Young's modulus, density and heat capacity at 300 K of crystals that contain gallium from calculation

Covered here: 14 crystals that contain gallium, each with its Young's modulus, density and heat capacity at 300 K as calculated by r2SCAN in VASP.

```
crystal            Young's modulus (GPa)  density (g/cm³)  isobaric heat capacity at 300 K (J/(K·mol of atoms))
GaInCu2Se4 (I-4)                      71             5.62                                                  24.0
GaSb (R-3m)                           80             5.46                                                  24.0
GaCuSe2 (I-42d)                       84             5.54                                                  23.8
Ga4SbAs2P (P-42m)                    112             5.13                                                  23.2
VGa (P4/mmm)                         193             7.29                                                  23.8
NbGaO4 (P2/c)                        222             5.89                                                  18.5
V2Ga (I4/mmm)                        234             6.92                                                  23.5
AlGaCo2 (Heusler)                    276             7.85                                                  22.8
AlGaRu2 (Heusler)                    290             9.27                                                  23.7
AlGa3O6 (R3)                         304             5.88                                                  17.9
AlGaO3 (R3c)                         340             5.30                                                  17.2
Ga3BN4 (P-43m)                       363             5.83                                                  15.9
Al3GaO6 (R3)                         372             4.67                                                  16.5
GaB3N4 (P-43m)                       588             4.57                                                  11.6
```

Values of Young's modulus range from 71 GPa for GaInCu2Se4 up to 588 GPa for GaB3N4. Across the table, heat capacity at 300 K mostly falls as Young's modulus increases, so a higher Young's modulus tends to mean a lower heat capacity at 300 K. AlGaRu2 and NbGaO4 run against this tendency: AlGaRu2 has the higher Young's modulus of the two (290 GPa against 222 GPa), yet its heat capacity at 300 K is higher (23.7 J/(K·mol of atoms) against 18.5 J/(K·mol of atoms)).